**Point defects in crystals that contain gallium: change in volume per atom and maximum gap near the Fermi level**

We ran r2SCAN+rVV10 calculations in the unnamed plane-wave code for 19 point defects in crystals that contain gallium, and the table gives their change in volume per atom and maximum gap near the Fermi level.

```
crystal     crystal structure                      defect  change in volume (%)  max. gap near the Fermi level (eV)
AlGaIn2N4                  Cm                      25% Si                  -0.7                                1.15
ScGa2InO6                  R3  Ge-doped, cell of 40 atoms                  -0.2                                3.11
LaGaO3                   R-3c  Pb-doped, cell of 40 atoms                   4.6                                2.32
GaAlSb2                 I-42d  As-doped, cell of 32 atoms                  -1.5                                0.94
Ca2Ga2O5                 Ima2  Pb-doped, cell of 36 atoms                   5.0                                1.61
GaCdSbS                   R3m  Ge-doped, cell of 28 atoms                   0.8                                0.47
GaSb              zinc blende  Ag-doped, cell of 32 atoms                   0.0                                0.36
Ga2S3                    P6_1  In-doped, cell of 30 atoms                   1.9                                2.18
ZnGaNO                 Pca2_1  As-doped, cell of 32 atoms                   4.6                                1.32
GaSe                    P-6m2  Co-doped, cell of 32 atoms                  -1.4                                0.27
NbGaO4                   C2/m                    16.7% Zn                   0.6                                3.51
GaCd2AgTe4              I-42m  In-doped, cell of 32 atoms                   1.3                                0.92
GaAs              zinc blende  Sn-doped, cell of 32 atoms                   2.6                                0.79
NbGa2SbO8                  Cm  Sn-doped, cell of 48 atoms                   2.3                                2.59
GaS                  P6_3/mmc  Ge-doped, cell of 32 atoms                   0.5                                1.00
GaCuSe2                 I-42d  Te-doped, cell of 32 atoms                   2.1                                0.30
Ga3InO6                    Cm                    16.7% Si                   0.7                                2.53
GaTlSeS                 P-6m2                    5.56% Pb                   1.0                                0.45
GaN               zinc blende  Pb-doped, cell of 54 atoms                   2.3                                1.63
```

For the change in volume per atom, the two ends of the table are As-doped GaAlSb2 at -1.5 % and Pb-doped Ca2Ga2O5 at 5.0 %. We see no clear relation between the change in volume per atom and the maximum gap near the Fermi level here. For the 7 crystals that contain oxygen, the mean change in volume per atom is 2.5 %. For all other crystals it is 0.7 %.